Films with (010) faces: computed mean nearest-neighbour distance and surface energy

Here are 9 films with (010) faces. For each one we give the mean nearest-neighbour distance and surface energy, calculated with PET-OMAD-S in UPET 0.3.1.

| crystal | crystal structure | film | mean nearest-neighbour distance (Å) | surface energy (J/m²) |
|---|---|---|---|---|
| PdPtSi2(010) | Pmc2_1 | 18.2 Å | 2.41 | 2.1 |
| TiSi(010) | Pnma | 5.4 Å | 2.44 | 2.1 |
| AlAu(010) | P2_1/m | 8.7 Å | 2.53 | 1.2 |
| W3Mo(010) | P2_1/m | 4.4 Å | 2.59 | 3.2 |
| ReSb4(010) | P-1 | 12.9 Å | 2.62 | 0.6 |
| Na2S(010) | Pnma | 4.3 Å | 2.63 | 0.4 |
| Hg6Te5Se(010) | Cm | 6.8 Å | 2.73 | 0.2 |
| PbCl2(010) | Pnma | 6.7 Å | 2.80 | 0.2 |
| In4Sn(010) | C2/m | 3.6 Å | 3.04 | 0.5 |

In most cases a higher surface energy goes with a smaller mean nearest-neighbour distance. Compare In4Sn(010) with Hg6Te5Se(010). The surface energy is 0.5 J/m² for In4Sn(010) and 0.2 J/m² for Hg6Te5Se(010). By the tendency, you would expect the opposite of what we find: the mean nearest-neighbour distance of In4Sn(010) is larger, 3.04 Å against 2.73 Å.